Bulk modulus and elastic constant C44 for a set of crystals that contain aluminium

This table holds calculated values for 9 crystals that contain aluminium. It gives their bulk modulus and elastic constant C44. PBEsol in VASP was used.

| crystal | structure | bulk modulus (GPa) | C44 (GPa) |
|---|---|---|---|
| AlFe2Si | Heusler | 236 | 153.99 |
| Al8Pt3Ru5 | Pm-3m | 220 | 126.12 |
| ZrAlC2 | R-3m | 204 | 52.03 |
| Ti2Al5Mo | P4/mmm | 129 | 96.51 |
| Al3AsN2 | P3m1 | 124 | 22.97 |
| SrAlS2F | P4/mmm | 87 | 56.24 |
| BaAlS2F | P4/mmm | 82 | 67.90 |
| LiAlSn | half-Heusler | 48 | 39.55 |
| AlIn3Sb4 | I-42m | 45 | 29.17 |

The bulk modulus is highest for AlFe2Si (236 GPa) and lowest for AlIn3Sb4 (45 GPa). Crystals with a higher bulk modulus mostly have a higher elastic constant C44. The tendency does not hold for ZrAlC2 and BaAlS2F. The bulk modulus of ZrAlC2 is higher (204 GPa, against 82 GPa for BaAlS2F). Its elastic constant C44 is lower (52.03 GPa, against 67.90 GPa). Compare also Al3AsN2 with LiAlSn. Al3AsN2 has the higher bulk modulus of the two (124 GPa and 48 GPa). Even so, the elastic constant C44 of Al3AsN2 is lower: 22.97 GPa, against 39.55 GPa for LiAlSn.